The table lists the band gaps of 8 crystals that contain tellurium, calculated with mBJ in VASP. Structural relaxation had been carried out with r2SCAN+D3(BJ) before the present calculations. No calculation enters the mean atomic mass, which is fixed by the chemical formula.

| crystal | structure | mean atomic mass (u) | band gap (eV) |
|---|---|---|---|
| WTeSe | P6_3mc | 130.1 | 0.96 |
| Te2C | Pnma | 89.1 | 0.96 |
| In8Te2Se3S3 | Cm | 94.2 | 1.25 |
| Te2C | rutile | 89.1 | 1.35 |
| Hg2TeO4 | P2/c | 84.7 | 1.37 |
| Ga8Te2Se3S3 | Cm | 71.6 | 1.84 |
| Al8Te2Se3S3 | Cm | 50.3 | 1.90 |
| Hg4TeSO8 | P2 | 77.9 | 2.13 |

A higher mean atomic mass is, in most cases, accompanied by a smaller band gap. In8Te2Se3S3 departs from this trend. Its mean atomic mass is higher than that of Te2C (Pnma) (94.2 u against 89.1 u), yet its band gap is larger (1.25 eV against 0.96 eV).